## Summary of formation energy and effective hole mass for crystals of space group Cm that contain sulfur

Using SIESTA 5.4.2 with PBE, we calculated the formation energy and effective hole mass of 15 crystals of space group Cm that contain sulfur. The table summarizes the values. Unlike the other columns, the mean atomic mass comes from the formula alone, not from the calculations.

| crystal | formation energy (eV/atom) | hole mass (mₑ) | mean atomic mass (u) |
|---|---|---|---|
| Cd8Te6SeS | -0.4073 | 0.167 | 111.0 |
| Pb3TeSeS | -0.5295 | 0.206 | 143.4 |
| ZnHgS2 | -0.5710 | 0.244 | 82.5 |
| Cd2SeS | -0.6500 | 0.277 | 84.0 |
| Mg3Sn2PbSe3S3 | -0.9115 | 0.280 | 70.9 |
| Mg3SnPb2Se3S3 | -0.9370 | 0.291 | 78.3 |
| Zn6TeS5 | -0.7024 | 0.326 | 56.7 |
| Zn3Cd2SeS4 | -0.7322 | 0.338 | 62.8 |
| Zn4CdSeS4 | -0.7580 | 0.359 | 58.1 |
| Zn2SeS | -0.7857 | 0.366 | 60.4 |
| Zn3Cd5S8 | -0.6834 | 0.376 | 63.4 |
| Zn3HgS4 | -0.6809 | 0.382 | 65.6 |
| Be3HgS4 | -0.7059 | 0.658 | 44.5 |
| Pt2Sn2SeS7 | -0.3952 | 0.775 | 77.6 |
| GaInS3 | -0.5839 | 1.093 | 56.1 |

The mean atomic mass and the effective hole mass mostly move in opposite directions. A crystal with a higher mean atomic mass usually has a smaller effective hole mass. One exception: Pt2Sn2SeS7 has a higher mean atomic mass than Zn6TeS5 (77.6 u against 56.7 u), while the effective hole mass of Pt2Sn2SeS7 is larger (0.775 mₑ against 0.326 mₑ). Calculations of this kind do not show whether all of these crystals can be made, and some of them exist only on paper.